### Computed values: effective electron mass and band gap of crystals that contain chlorine

This table holds calculated effective electron mass and band gap for 6 crystals that contain chlorine. The method was PBE, run in GPAW. Mean atomic mass comes from the chemical formula alone. No calculation was needed for it.

| crystal | structure | electron mass (mₑ) | band gap (eV) | mean atomic mass (u) |
|---|---|---|---|---|
| K4NaCl5 | C2/m | 0.4 | 5.012 | 35.7 |
| Cs3Rb2Cl5 | P4/mmm | 0.4 | 4.906 | 74.7 |
| CsPbCl2F | Cmmm | 0.3 | 2.342 | 86.0 |
| K2Zn3P2Cl2 | Ima2 | 0.3 | 2.145 | 45.2 |
| Ag3TeS3Cl | R3m | 0.2 | 1.074 | 72.9 |
| Cs2Pb2I3Cl3 | Pmmm | 0.2 | 1.302 | 116.7 |

K4NaCl5 has the largest band gap in the table, at 5.012 eV. Ag3TeS3Cl has the smallest band gap, at 1.074 eV. On the whole, a crystal with a larger band gap also has a larger effective electron mass. This is a tendency, not a law.